## Lattice parameter a and formation energy in crystals of space group Pnma that contain boron, computed values

The table lists lattice parameter a and formation energy for 18 crystals of space group Pnma that contain boron, all calculated at the PBE level with VASP.

```
crystal   a (Å)  formation energy (eV/atom)
Co2NiB     5.21                       -0.19
VFeBC      5.99                       -0.24
Tm2CoB2    6.23                       -0.21
BaMnPd3B   6.09                       -0.30
YFeB2      5.81                       -0.48
BaMn4B     5.97                        0.38
FeB        5.41                       -0.37
TmMnB2     5.31                       -0.27
LaVB2      5.69                       -0.05
HoTmMnB2   6.51                       -0.10
TaCoB2     5.96                       -0.64
NdNiB2     6.10                       -0.32
TbMnBC     5.29                       -0.08
NbNiB2     6.05                       -0.62
VNiB2      5.85                       -0.52
Tm2MnB2    6.54                       -0.11
PrVB2      5.60                       -0.04
Er2FeBC    6.37                       -0.27
```

Within this set, the formation energy cannot be read off from the lattice parameter a. Similar lattice parameter a, different formation energy: BaMn4B has 5.97 Å and 0.38 eV/atom, TaCoB2 has 5.96 Å and -0.64 eV/atom.